For 15 crystals of space group P3m1, I ran PBEsol calculations in Quantum ESPRESSO and collected the Young's modulus and phonon-limited electron mobility at 300 K in the table below. The mobility also draws on other calculations: HSE06 bands from VASP, and GGA electron–phonon couplings from Quantum ESPRESSO.

\begin{tabular}{lrr}
\hline
crystal & Young's modulus (GPa) & electron mobility at 300 K (cm²/(V s)) \\
\hline
ZnBeS2 & 114 & 78.5 \\
ScAlGaN3 & 359 & 220.7 \\
MgZnSeS & 57 & 304.3 \\
MgZnSe2 & 51 & 458.4 \\
AlBSbP & 145 & 637.3 \\
GaAlP2 & 121 & 403.7 \\
YScInN3 & 261 & 173.8 \\
CdZnS2 & 62 & 376.1 \\
MgCdS2 & 47 & 252.4 \\
MgZn2O3 & 112 & 209.6 \\
AlBPN & 282 & 349.3 \\
YScGaN3 & 213 & 303.4 \\
YScAlN3 & 306 & 496.6 \\
AlGa2N3 & 276 & 1324.9 \\
ScAl2N3 & 163 & 62.9 \\
\hline
\end{tabular}

In this table the Young's modulus and the phonon-limited electron mobility at 300 K show no clear relation. AlGa2N3 has the highest phonon-limited electron mobility at 300 K in the table at 1324.9 cm²/(V s), and ScAl2N3 the lowest phonon-limited electron mobility at 300 K at 62.9 cm²/(V s).